Calculated band gap, density and effective electron mass for a set of crystals that contain selenium

Below are PBE values of band gap, density and effective electron mass for 10 crystals that contain selenium, obtained with VASP 6.6.1.

```json
[
  {"crystal": "Zn7HgTe7Se", "structure": "Pm", "band gap (eV)": 0.442, "density (g/cm³)": 5.7, "electron mass (mₑ)": 0.066},
  {"crystal": "Mg4Zn3HgTe6Se2", "structure": "Cm", "band gap (eV)": 1.046, "density (g/cm³)": 4.7, "electron mass (mₑ)": 0.114},
  {"crystal": "ZnCd2TeSe2", "structure": "Imm2", "band gap (eV)": 0.415, "density (g/cm³)": 5.4, "electron mass (mₑ)": 0.054},
  {"crystal": "CsK3Se6", "structure": "Cm", "band gap (eV)": 0.721, "density (g/cm³)": 3.5, "electron mass (mₑ)": 0.541},
  {"crystal": "Sc2Ag2TeSe3", "structure": "Fmm2", "band gap (eV)": 1.349, "density (g/cm³)": 4.7, "electron mass (mₑ)": 1.235},
  {"crystal": "PbSe", "structure": "rock salt", "band gap (eV)": 0.438, "density (g/cm³)": 7.9, "electron mass (mₑ)": 0.132},
  {"crystal": "K6ZnSe4", "structure": "P6_3mc", "band gap (eV)": 1.691, "density (g/cm³)": 2.8, "electron mass (mₑ)": 0.281},
  {"crystal": "MgSn2Pb2Te2Se3", "structure": "Cm", "band gap (eV)": 0.420, "density (g/cm³)": 6.5, "electron mass (mₑ)": 0.239},
  {"crystal": "Zn3CdTe2Se2", "structure": "Fmm2", "band gap (eV)": 0.652, "density (g/cm³)": 5.4, "electron mass (mₑ)": 0.069},
  {"crystal": "MgPb2SeS2", "structure": "Imm2", "band gap (eV)": 0.743, "density (g/cm³)": 6.4, "electron mass (mₑ)": 0.237}
]
```

A larger band gap tends to go with a lower density. An exception is MgPb2SeS2: its band gap is larger than that of ZnCd2TeSe2 (0.743 eV against 0.415 eV), yet its density is higher (6.4 g/cm³ against 5.4 g/cm³). The 3 crystals that contain lead have a mean density of 6.9 g/cm³, against 4.6 g/cm³ for the rest.